The table lists 14 films that contain cobalt with their density of states near the Fermi level, maximum atomic spin moment and work function. Every value comes from my PBEsol calculations in the unnamed plane-wave code.

```
crystal,crystal structure,film,DOS within 0.2 eV of the Fermi level (states/eV per atom),max. spin moment of an atom (μB),work function (eV)
Ba2CoAg2Se2O2(100),I4/mmm,4.0 Å,0.360,2.24,2.746
MnAlGaCo(110),–,"8 Å, Ga at the surface",0.809,2.92,4.805
MnAl2Co(110),P4/mmm,4.0 Å,0.932,2.80,4.705
La2CoCuO6(11-20),R-3,8.2 Å,0.556,1.93,5.335
Co2RhRu2(11-20),R3m,6.5 Å,1.417,1.67,4.563
CoNiRu2(110),Pmmm,4.2 Å,1.322,1.09,5.236
Ga3Co2Ir(110),P4/mmm,8.3 Å,0.674,0.00,5.021
Fe2Co4Ni(100),C2/m,5.0 Å,1.128,2.58,4.687
ThCo2As2(100),P4/nmm,6.2 Å,0.946,0.23,3.978
CoCu3(11-20),R-3m,5.0 Å,0.721,1.79,4.522
Fe2CoNi2(110),I4/mmm,5.2 Å,1.315,2.88,4.855
CoPt(11-20),WC type,5.4 Å,1.450,2.03,5.048
CrCo2Pd3O6(010),C2/m,12.8 Å,0.457,2.16,4.612
FeCo8Ni3(10-10),P-31m,11.1 Å,1.173,2.45,4.565
```

I can't find any clear relation between work function and density of states near the Fermi level in this table. La2CoCuO6(11-20) comes out on top in work function at 5.335 eV, while Ba2CoAg2Se2O2(100) sits at the bottom with 2.746 eV. Although Fe2Co4Ni(100) and CrCo2Pd3O6(010) are about level in work function, at 4.687 eV and 4.612 eV, they are well apart in density of states near the Fermi level, at 1.128 states/eV per atom and 0.457 states/eV per atom.